### Calculated shear modulus, elastic constant C33 and longitudinal speed of sound for crystals that contain antimony

Below are shear modulus, elastic constant C33 and longitudinal speed of sound of 16 crystals that contain antimony. All values were calculated in VASP 6.6.1 with PBEsol.

```
crystal      structure  shear modulus (GPa)  C33 (GPa)  longitudinal speed of sound (km/s)
Ba2Sb           I4/mmm                15.99         69                               2.955
NaSbTeSe           R3m                19.53         46                               3.419
AlSb         NiAs type                21.21        103                               4.224
AlIn3Sb3As         R3m                22.22         89                               3.780
InSbTe2           R-3m                22.75         49                               3.270
Ga2InSb3          P3m1                23.75         87                               3.759
Ba2Ca2BiSbS       I4mm                23.88         79                               3.737
AlIn2Sb2As       I-4m2                24.87         72                               3.999
In4SbAs2P        I-42m                25.87         76                               4.033
Al2GaInSb4         R3m                26.46         97                               4.136
Ga3InSb3As        P3m1                26.75        112                               3.940
Ga4InSb4P          I-4                31.44         85                               4.191
Al4GaSb2As3      I-4m2                34.80         92                               5.085
Al2GaSbP2        I-4m2                39.26        110                               5.807
InBSbN             R3m                46.77        213                               5.002
Ga4SbN3         P6_3mc                47.78        247                               5.330
```

The elastic constant C33 ranges from 46 GPa for NaSbTeSe to 247 GPa for Ga4SbN3. A higher longitudinal speed of sound tends to go with a higher elastic constant C33, with some exceptions.

Ga4InSb4P is an exception: its longitudinal speed of sound is higher than that of Ga3InSb3As (4.191 km/s against 3.940 km/s), yet its elastic constant C33 is lower (85 GPa against 112 GPa). The longitudinal speed of sound hardly separates Al4GaSb2As3 (5.085 km/s) from InBSbN (5.002 km/s), while the elastic constant C33 does, at 92 GPa and 213 GPa.